The table listed the band gap, maximum atomic spin moment and mean nearest-neighbour distance of 11 sheets that contain chromium, calculated with PBE in Quantum ESPRESSO 7.5.

```
crystal	band gap (eV)	max. spin moment of an atom (μB)	mean nearest-neighbour distance (Å)
CrSiS3	0.995	2.8	2.22
CrCo3S4Br4	0.000	2.6	2.32
NbCrS4	0.000	0.9	2.36
Cr2ICl5	1.435	2.7	2.40
TiCrSeS2	0.000	2.8	2.41
Cr2Si2Te5S	0.651	2.9	2.43
TiCrSe3	0.000	2.9	2.54
CrI3	1.260	3.0	2.74
CrI2	0.445	3.6	2.74
CrMoSn2Te6	0.243	3.2	2.80
CrBi2Te2S2	0.000	3.5	2.80
```

CrI2 showed the largest maximum atomic spin moment in the table (3.6 μB), while the smallest maximum atomic spin moment, 0.9 μB, was found for NbCrS4. A larger maximum atomic spin moment mostly went together with a larger mean nearest-neighbour distance. The tendency did not hold for CrSiS3 and NbCrS4. With a larger maximum atomic spin moment (2.8 μB against 0.9 μB), CrSiS3 nevertheless had the smaller mean nearest-neighbour distance of the two (2.22 Å against 2.36 Å).